### Electron mean free path at 300 K and elastic constant C11 for a set of crystals that contain tungsten

Below are electron mean free path at 300 K and elastic constant C11 of 8 crystals that contain tungsten. They come from r2SCAN calculations run in the unnamed plane-wave code.

| crystal | electron mean free path at 300 K (nm) | C11 (GPa) |
|---|---|---|
| NbW2C3 (P-6m2) | 6.2 | 620.3 |
| TiAlCuW (F-43m) | 3.7 | 206.2 |
| Ta2CuW (P4/mmm) | 3.7 | 318.5 |
| TiW2 (CdI2 type) | 5.5 | 349.4 |
| WMoC (P3m1) | 5.8 | 523.1 |
| TaW2C3 (P-6m2) | 5.7 | 653.5 |
| Nb3W5 (Im-3m) | 22.3 | 435.7 |
| NiW3 (Cu3Au type) | 4.9 | 328.9 |

Sorting by the elastic constant C11 roughly sorts the crystals by the electron mean free path at 300 K as well, in the same direction. One exception involves TaW2C3 and Nb3W5. Of the two, TaW2C3 has the higher elastic constant C11, 653.5 GPa to 435.7 GPa. Its electron mean free path at 300 K, at 5.7 nm, is shorter than the 22.3 nm of Nb3W5.